This table summarises the Young's modulus, elastic constant C11, mean nearest-neighbour distance and elastic constant C12 of 6 crystals of space group P4/nmm. The values are not measured but were calculated with PBEsol in Quantum ESPRESSO.

| crystal | Young's modulus (GPa) | C11 (GPa) | mean nearest-neighbour distance (Å) | C12 (GPa) |
|---|---|---|---|---|
| Na2InH4ClO4 | 33.18 | 42.74 | 1.4143 | 24.45 |
| NaMgSb | 41.76 | 65.15 | 2.9761 | 6.84 |
| KMgAs | 46.78 | 69.81 | 2.9521 | 8.17 |
| SrClF | 69.04 | 92.82 | 2.6661 | 29.09 |
| SrZnPF | 96.16 | 145.26 | 2.4554 | 27.02 |
| TiAu | 187.55 | 209.35 | 2.7012 | 141.26 |

Every crystal occupies the same position whether the table is arranged by elastic constant C11 or by Young's modulus. Within this set, the highest Young's modulus belongs to TiAu (187.55 GPa), while the lowest Young's modulus is found for Na2InH4ClO4 (33.18 GPa).